The values in the following table are estimated Vickers hardness and bulk modulus for 6 crystals that contain gallium, all computed with PBEsol in VASP 6.6.1.

| crystal | structure | estimated Vickers hardness (GPa) | bulk modulus (GPa) |
|---|---|---|---|
| Ga2PN | R3m | 9 | 111.41 |
| AlGa2As2P | Imm2 | 7 | 75.53 |
| GaAl3As4 | Pmm2 | 6 | 71.73 |
| Ga5Sb3P2 | R3m | 6 | 60.58 |
| Ga2SbAs | R3m | 5 | 58.35 |
| GaIn2Sb2P | I-4m2 | 4 | 52.13 |

On the whole, the estimated Vickers hardness rises with the bulk modulus: where the bulk modulus is higher, the estimated Vickers hardness is mostly higher too. Ga2PN has the highest bulk modulus here, at 111.41 GPa, and GaIn2Sb2P the lowest, at 52.13 GPa.